Change in volume per atom and distance to the site's neighbours of point defects in crystals that contain arsenic

Here we look at 9 point defects in crystals that contain arsenic. For each one, the change in volume per atom and distance to the site's neighbours were calculated with GFN1-xTB, using tblite 0.8.0.

```
crystal      crystal structure                                               defect  change in volume (%)  mean distance to neighbours (Å)
Ga3In3As4P2                 Pm                           Si-doped, cell of 24 atoms                  0.14                             2.55
AlAs               zinc blende                           Re-doped, cell of 54 atoms                  0.09                             2.41
GaAs               zinc blende                           Hg-doped, cell of 32 atoms                  1.24                             2.71
GaIn4AsP4                  R3m                           Se-doped, cell of 30 atoms                  1.39                             2.67
Al2Ga3As5                  R3m                           Sn-doped, cell of 30 atoms                  2.28                             2.61
GaAlAs2                     Cm                           Hg-doped, cell of 24 atoms                  1.62                             2.66
Al2AsP                      Cm                                             8.33% Cd                  2.55                             2.77
GaInAsP                   P3m1                                               25% Si                  1.20                             2.54
In2AsP                      Cm  11.1% Se, −1.5% biaxial strain in the (10-10) plane                  1.22                             2.66
```

The change in volume per atom ranges from 0.09 % for Re-doped AlAs up to 2.55 % for Al2AsP with 8.33% Cd. There is a tendency here: the larger the distance to the site's neighbours, the larger the change in volume per atom. It does not hold for every pair. Not every pair follows this. The change in volume per atom of Hg-doped GaAs (1.24 %) is smaller than that of Sn-doped Al2Ga3As5 (2.28 %), even though Hg-doped GaAs has a larger distance to the site's neighbours, 2.71 Å against 2.61 Å. Although Si-doped Ga3In3As4P2 and GaInAsP with 25% Si are almost level in distance to the site's neighbours (2.55 Å against 2.54 Å), the change in volume per atom of Si-doped Ga3In3As4P2 is 0.14 % and that of GaInAsP with 25% Si is 1.20 %.